Films that contain silicon: mean nearest-neighbour distance, work function and surface energy

Each row is one of 11 films that contain silicon. The columns give the mean nearest-neighbour distance, work function and surface energy. These were calculated in VASP 6.6.1 with PBEsol.

```
crystal,crystal structure,film,mean nearest-neighbour distance (Å),work function (eV),surface energy (J/m²)
MoSi2(001),I4/mmm,3.9 Å,2.477,4.4,2.6
TaWSi4(100),Cmmm,9.1 Å,2.577,4.3,2.5
NbWSi4(010),P2_1/m,4.6 Å,2.538,4.3,2.3
VSiC2(11-20),R3m,6.2 Å,1.844,4.6,2.3
SiC3(11-20),R3m,7.1 Å,1.583,5.1,2.3
W3Si4Ge2(010),Fmm2,13.8 Å,2.554,4.4,2.2
WSiC2(11-20),R3m,7.7 Å,1.888,4.7,2.2
NiRuSi2(001),P2_1,13.7 Å,2.359,4.4,2.2
ZrSiC2(11-20),P3m1,8.3 Å,1.966,4.0,1.3
TiSi(010),Cmmm,4.1 Å,2.595,3.7,1.3
NiPdSi2(110),Pmm2,6.8 Å,2.354,4.8,1.1
```

The largest value of the mean nearest-neighbour distance is 2.595 Å, for TiSi(010). The smallest is 1.583 Å, for SiC3(11-20). Crystals with a larger work function mostly have a smaller mean nearest-neighbour distance. W3Si4Ge2(010) is an exception. Its work function is larger than that of ZrSiC2(11-20) (4.4 eV against 4.0 eV). But its mean nearest-neighbour distance is larger: 2.554 Å against 1.966 Å.